Calculations with rev-vdW-DF2, carried out in CP2K, provide the minimum direct gap, elastic constant C13 and density of the 6 crystals of space group R3m that contain selenium listed below.

| crystal | minimum direct gap (eV) | C13 (GPa) | density (g/cm³) |
|---|---|---|---|
| Al2TeSe | 1.10 | 11 | 3.80 |
| WSeS | 1.74 | 15 | 8.41 |
| ScSbTeSe2 | 0.71 | 21 | 5.45 |
| ZnPb3Se3S | 1.29 | 22 | 6.09 |
| GeSnTeSe | 0.40 | 23 | 5.72 |
| ZnCd3Se3S | 0.56 | 36 | 5.16 |

- At 36 GPa, the elastic constant C13 of ZnCd3Se3S is the highest in this set. That of Al2TeSe, at 11 GPa, is the lowest.
- In general, crystals with a higher elastic constant C13 have a smaller minimum direct gap, although the relation is not strict.
- One exception is WSeS, compared with Al2TeSe. Although the elastic constant C13 of WSeS is higher (15 GPa against 11 GPa), its minimum direct gap (1.74 eV) is larger than that of Al2TeSe (1.10 eV).